Data on volume per atom and minimum direct gap for crystals that contain zirconium

The table lists the volume per atom and minimum direct gap of 7 crystals that contain zirconium, calculated with r2SCAN+rVV10 in the unnamed code.

```
crystal    structure  volume per atom (Å³)  minimum direct gap (eV)
CaZrAl2O6        R32                  9.75                     4.26
SrZrAl2O6        R32                 10.14                     4.00
ThZrTiO6          Cm                 13.70                     3.81
BaZrAl2O6        R32                 10.75                     3.53
ZrAl2PbO6        R32                 10.38                     3.04
La2ZrPbO6        R32                 17.21                     2.02
ZrS2          P6_3mc                 23.13                     1.84
```

Crystals with a larger minimum direct gap tend to have a smaller volume per atom. The trend does not hold for ThZrTiO6 and ZrAl2PbO6. Although the minimum direct gap of ThZrTiO6 is larger (3.81 eV versus 3.04 eV), its volume per atom, 13.70 Å³, is larger than that of ZrAl2PbO6, 10.38 Å³. The minimum direct gap spans from 1.84 eV for ZrS2 to 4.26 eV for CaZrAl2O6. Crystals that contain aluminium, 4 in number, average 3.71 eV in minimum direct gap, while the rest average 2.56 eV.